# Volume per atom and density of crystals of space group P4/mmm

The table lists volume per atom and density for 12 crystals of space group P4/mmm, calculated with PBEsol in Quantum ESPRESSO. The mean atomic mass is not a result of the calculations, but follows directly from the chemical formula.

| crystal | volume per atom (Å³) | density (g/cm³) | mean atomic mass (u) |
|---|---|---|---|
| CsGeI2Br | 37.95 | 4.7 | 107.8 |
| Sn2TeS | 27.60 | 6.0 | 99.3 |
| Sc2CuAu | 17.80 | 8.2 | 87.6 |
| NbPb2BiO6 | 15.01 | 9.0 | 81.2 |
| LiInSe | 24.40 | 4.6 | 66.9 |
| WS2O | 20.60 | 5.3 | 66.0 |
| NaZn4As3 | 20.13 | 5.3 | 63.7 |
| TiNbAsC | 13.91 | 6.8 | 56.9 |
| MnAlNi2 | 11.68 | 7.1 | 49.8 |
| VCo3N | 10.15 | 7.9 | 48.3 |
| NbVN2 | 9.59 | 7.4 | 43.0 |
| ZrTiH4 | 7.96 | 5.0 | 23.9 |

The volume per atom ranges from 7.96 Å³ for ZrTiH4 to 37.95 Å³ for CsGeI2Br. There is a general tendency for a larger volume per atom to go with a higher mean atomic mass. The comparison of LiInSe with Sc2CuAu runs against the tendency: the volume per atom of LiInSe is larger (24.40 Å³ against 17.80 Å³), whereas its mean atomic mass is lower (66.9 u against 87.6 u). The same kind of deviation appears for WS2O and NbPb2BiO6. With 20.60 Å³, WS2O has the larger volume per atom of the two (against 15.01 Å³ for NbPb2BiO6), and yet its mean atomic mass of 66.0 u is lower than the value of 81.2 u for NbPb2BiO6.